Computed minimum optical phonon frequency, density and volume per atom for selected crystals of space group P4/mmm

For this exercise, the minimum optical phonon frequency, density and volume per atom of 17 crystals of space group P4/mmm were calculated with SevenNet-0, using SevenNet, and collected in the table below. The mean atomic mass in the table was not a result of the calculations but followed directly from the formula.

| crystal | min. optical phonon at Γ (cm⁻¹) | density (g/cm³) | mean atomic mass (u) | volume per atom (Å³) |
|---|---|---|---|---|
| ScFe2CuS4 | −125.5 | 4.533 | 43.55 | 16.0 |
| Li2TiWO6 | −173.7 | 4.840 | 34.16 | 11.7 |
| YScN2 | 174.3 | 5.054 | 40.47 | 13.3 |
| Mg3ZrHf2O9 | −239.1 | 5.375 | 44.34 | 13.7 |
| ScGaN2 | 131.9 | 5.504 | 35.67 | 10.8 |
| Ca3ZrHf2O9 | −157.9 | 5.623 | 47.50 | 14.0 |
| KLaCd2O4 | −97.7 | 5.755 | 58.35 | 16.8 |
| TiGa | 169.0 | 6.216 | 58.80 | 15.7 |
| In2SbP | −88.0 | 6.359 | 95.59 | 25.0 |
| ZrTi2Pb3O9 | −225.8 | 7.869 | 63.50 | 13.4 |
| TiAlRu2 | 102.5 | 8.103 | 69.25 | 14.2 |
| Pb2SbF | −25.9 | 8.123 | 138.79 | 28.4 |
| NbAlPb2O6 | −117.1 | 8.255 | 63.03 | 12.7 |
| NbSnPb2O6 | −100.1 | 8.533 | 72.20 | 14.1 |
| AgHgO | −90.5 | 9.796 | 108.15 | 18.3 |
| NbRu | −38.1 | 9.958 | 96.99 | 16.2 |
| TaCo2Rh | 61.1 | 12.711 | 100.43 | 13.1 |

- The density did not follow the minimum optical phonon frequency in any clear way here.
- At one end of the range stood YScN2, with a minimum optical phonon frequency of 174.3 cm⁻¹, the highest minimum optical phonon frequency in the table. At the other end stood Mg3ZrHf2O9, with −239.1 cm⁻¹.
- For the 3 entries that contain zirconium, the mean minimum optical phonon frequency came to −207.6 cm⁻¹, whereas the other entries gave −15.6 cm⁻¹.

A negative number in the phonon table did not mean a frequency below zero. It stood for an imaginary frequency, which told us that this form of the structure was not stable.